**Point defects in crystals that contain antimony and their calculated change in volume per atom and distance to the site's neighbours**

The following table summarises the change in volume per atom and distance to the site's neighbours of 12 point defects in crystals that contain antimony, each calculated with PBE as implemented in SIESTA.

\begin{tabular}{lrrrr}
\hline
crystal & crystal structure & defect & change in volume (\%) & mean distance to neighbours (Å) \\
\hline
AlIn2SbP2 & P3m1 & Ru-doped, cell of 36 atoms & -1.9 & 2.30 \\
LiZn3SbO6 & R-3c & Cd-doped, cell of 44 atoms & 2.8 & 2.36 \\
KAg2SbS4 & I-42m & Cd-doped, cell of 32 atoms & 1.2 & 2.62 \\
GaIn2Sb3 & P3m1 & 8.33\% Si & -0.8 & 2.67 \\
GaSb & zinc blende & 25\% Se & -0.3 & 2.68 \\
MnNi2Sb & Heusler & 25\% Li & 2.6 & 2.68 \\
In6SbAs5 & P3m1 & 5.56\% Cd & -0.2 & 2.70 \\
In3SbAs2 & P3m1 & S-doped, cell of 24 atoms & -1.2 & 2.74 \\
GaIn2SbAs2 & P3m1 & 25\% Sn & 2.4 & 2.74 \\
In2SbP & P-4m2 & 6.25\% Sn & 0.8 & 2.77 \\
SrCu2Sb2 & P4/nmm & 12.5\% Au & 2.1 & 2.89 \\
Rb2Ca2SbAs & P4mm & 25\% Ba, +1.5\% biaxial strain in the (001) plane & -0.2 & 4.07 \\
\hline
\end{tabular}

At the two ends of the range in change in volume per atom are Cd-doped LiZn3SbO6, with 2.8 %, and Ru-doped AlIn2SbP2, with -1.9 %. No clear trend links the distance to the site's neighbours to the change in volume per atom in this table. The mean change in volume per atom is -0.1 % for the 6 crystals that contain indium and 1.4 % for all other entries.